This entry gives the calculated density of states near the Fermi level and Fermi velocity for 10 crystals of space group P3m1, obtained with PBEsol in FLEUR. The crystal structures come from an earlier relaxation with a different method, PBE+D3(BJ). Unlike the other columns, the mean atomic mass follows directly from the formula, not from the calculations.

| crystal | DOS within 0.2 eV of the Fermi level (states/eV per atom) | mean atomic mass (u) | mean Fermi velocity (×10⁵ m/s) |
|---|---|---|---|
| NiTeSe | 0.5 | 88 | 5.6 |
| HfTeSe | 0.2 | 128 | 4.3 |
| SnTeSe | 0.5 | 108 | 6.1 |
| NbPBr | 0.9 | 68 | 3.0 |
| NbSbBr | 0.7 | 98 | 3.7 |
| PtTeSe | 0.3 | 134 | 5.5 |
| TaPF | 0.6 | 77 | 3.8 |
| NbBiCl | 0.6 | 112 | 4.3 |
| AuBSe2 | 0.3 | 91 | 8.4 |
| TaSbCl | 0.4 | 113 | 5.3 |

The Fermi velocity ranges from 3.0 ×10⁵ m/s for NbPBr to 8.4 ×10⁵ m/s for AuBSe2. In most pairs of crystals, the one with the higher density of states near the Fermi level has the lower Fermi velocity. Against the trend, the Fermi velocity of SnTeSe is higher than that of HfTeSe, 6.1 ×10⁵ m/s against 4.3 ×10⁵ m/s, although its density of states near the Fermi level is higher, 0.5 states/eV per atom against 0.2 states/eV per atom.